## Computed values of density, mean nearest-neighbour distance, band gap and formation energy for crystals that contain sodium

Calculated values of the density, mean nearest-neighbour distance, band gap and formation energy are given below for 10 crystals that contain sodium. They were obtained with PBE+D3(BJ), using CP2K 2026.2.

| crystal | structure | density (g/cm³) | mean nearest-neighbour distance (Å) | band gap (eV) | formation energy (eV/atom) |
|---|---|---|---|---|---|
| NaF | rock salt | 2.8 | 2.32 | 6.2 | -2.793 |
| KNaCl2 | R-3m | 2.1 | 2.92 | 5.1 | -2.061 |
| NaMgHBr2 | P2/m | 3.3 | 2.47 | 3.8 | -1.222 |
| NaS | P-62m | 2.1 | 2.49 | 0.8 | -0.965 |
| NaZnAs | P4/nmm | 4.6 | 2.71 | 0.6 | -0.447 |
| CsNa3 | P4/mmm | 1.7 | 3.70 | 0.0 | 0.057 |
| NaS | zinc blende | 1.5 | 2.70 | 0.0 | -0.133 |
| NaIn | Fd-3m | 4.7 | 3.16 | 0.0 | -0.189 |
| NaSb | zinc blende | 3.0 | 2.97 | 0.0 | 0.696 |
| Na2InSn | P6_3/mmc | 4.1 | 3.09 | 0.0 | -0.136 |

A tendency is seen for the formation energy to decrease as the band gap increases: crystals with a larger band gap mostly show a lower formation energy.